### Computed volume per atom and band gap across crystals that contain hydrogen

I run PBE+D3(BJ) calculations in the unnamed plane-wave code for 12 crystals that contain hydrogen, and the table shows the resulting volume per atom and band gap. The column with the mean atomic mass needs no calculation beyond the formula.

```
crystal	structure	mean atomic mass (u)	volume per atom (Å³)	band gap (eV)
Sn8HSe8	F-43m	93.1	24.9	0.00
Zr4HSe8	P-3m1	76.7	21.8	0.00
HCCl3	Pnma	23.9	21.0	4.73
BaAlSiH	P3m1	48.4	20.4	0.72
Na3TeH	Pm-3m	39.5	20.0	2.87
H2Se	P4mm	27.0	15.7	0.00
TiHSe2	P-3m1	51.7	15.1	0.00
HfHS2	P-3m1	60.9	15.0	0.00
CdH4C4N2Cl2	P-1	20.3	14.2	2.05
MgH2	rutile	8.8	9.8	3.78
MgPH6NO5	Pmn2_1	11.1	8.4	5.09
LiH	rock salt	4.0	7.3	2.90
```

Of the crystals in the table, 4 contain selenium. Their mean band gap is 0.00 eV, against 2.77 eV for the others. As a rule, though not a strict one, a crystal with a larger band gap has a lower mean atomic mass. HCCl3 and LiH go against this: HCCl3 has the larger band gap (4.73 eV against 2.90 eV), yet its mean atomic mass is higher, 23.9 u against 4.0 u.

PBE+D3(BJ) usually gives band gaps smaller than the measured values. This kind of calculation leaves open whether each of these crystals can be made, and a few of them exist only on paper.